Using CP2K with LDA, the band gap and formation energy were computed for 7 crystals that contain scandium. The table below summarises the results.

| crystal | structure | band gap (eV) | formation energy (eV/atom) |
|---|---|---|---|
| ScInGe2Sb2Te8 | R3m | 0.000 | −0.33 |
| Sc6InN7 | Immm | 0.233 | −2.05 |
| Sc3GaInN5 | R3m | 1.016 | −1.48 |
| LaMgScO4 | I4mm | 2.628 | −3.20 |
| ScBi | rock salt | 0.000 | −0.84 |
| ScIn3N4 | P-43m | 1.224 | −0.64 |
| LaScO3 | cubic perovskite | 2.595 | −3.69 |

The 4 crystals that contain indium had a mean band gap of 0.618 eV, compared with 1.741 eV for the others. The band gap and the formation energy generally moved in opposite directions: a larger band gap mostly went with a lower formation energy. One exception was ScIn3N4, whose band gap of 1.224 eV was larger than the 0.233 eV of Sc6InN7, while its formation energy, −0.64 eV/atom, was higher than that of Sc6InN7, −2.05 eV/atom.